### Crystals of space group P-4m2 that contain tin, calculated density, formation energy and volume per atom

Calculated values of density, formation energy and volume per atom for 9 crystals of space group P-4m2 that contain tin follow. Method: PBE. Program: CP2K 2026.2. The mean atomic mass is taken from the formula, not from any calculation.

```
crystal,density (g/cm³),mean atomic mass (u),formation energy (eV/atom),volume per atom (Å³)
Hf3SnO8,9.434,65.18,-3.01,11.473
Hf4TiSi2SnO16,6.960,49.70,-2.94,11.857
Zr2NbSnO8,6.144,43.50,-2.61,11.757
Ca2Sn2Pb3Sb,7.469,132.62,-0.36,29.485
ZrSnTe4,6.040,120.06,-0.32,33.008
Ge3Sn,5.167,84.15,0.05,27.042
SiGe2Sn,4.669,73.01,0.10,25.968
SiGeSn2,4.810,84.53,0.12,29.185
NaCuSnN2,4.740,46.65,0.48,16.344
```

Crystals with a higher formation energy mostly have a lower density. Against this, Ca2Sn2Pb3Sb has a higher formation energy than Hf4TiSi2SnO16 (-0.36 eV/atom against -2.94 eV/atom) but a higher density (7.469 g/cm³ against 6.960 g/cm³). Of these crystals, NaCuSnN2 has the highest formation energy, at 0.48 eV/atom, and Hf3SnO8 the lowest formation energy, at -3.01 eV/atom.

Volumes from PBE are usually slightly larger than measured ones, which makes the densities slightly too low. Such calculations leave open whether all of these crystals can be made, and some have never existed beyond paper.